This table gives the band gaps of 14 crystals of two elements. The values come from LDA calculations run in the unnamed code. The mean atomic mass is not a result of the calculations. It follows from the formula.

```
crystal    structure  mean atomic mass (u)  band gap (eV)
GaSb3          Fm-3m                 108.8            0.0
Nb3Al          Pm-3n                  76.4            0.0
CdF2        fluorite                  50.1            3.0
SrIr2    cubic Laves                 157.4            0.0
MgS      zinc blende                  28.2            3.4
MoSe2            R3m                  84.6            0.8
ZrB        rock salt                  51.0            0.0
MgSe         WC type                  51.6            0.0
PbS             Cmcm                 119.6            0.9
ZrO2            Pnma                  41.1            2.8
TeO2            Pbca                  53.2            2.0
Ta2Se         P4/nmm                 147.0            0.0
GeS2        P4_2/nmc                  45.6            1.0
ZnS             P3m1                  48.7            2.1
```

- The band gap mostly falls as the mean atomic mass rises. Crystals with a higher mean atomic mass usually show a smaller band gap.
- Against the trend, the band gap of PbS is larger than that of ZrB, at 0.9 eV against 0.0 eV. This holds although the mean atomic mass of PbS is higher, at 119.6 u against 51.0 u.
- CdF2 and ZrB have nearly the same mean atomic mass, at 50.1 u and 51.0 u. Their values of the band gap differ clearly, at 3.0 eV and 0.0 eV.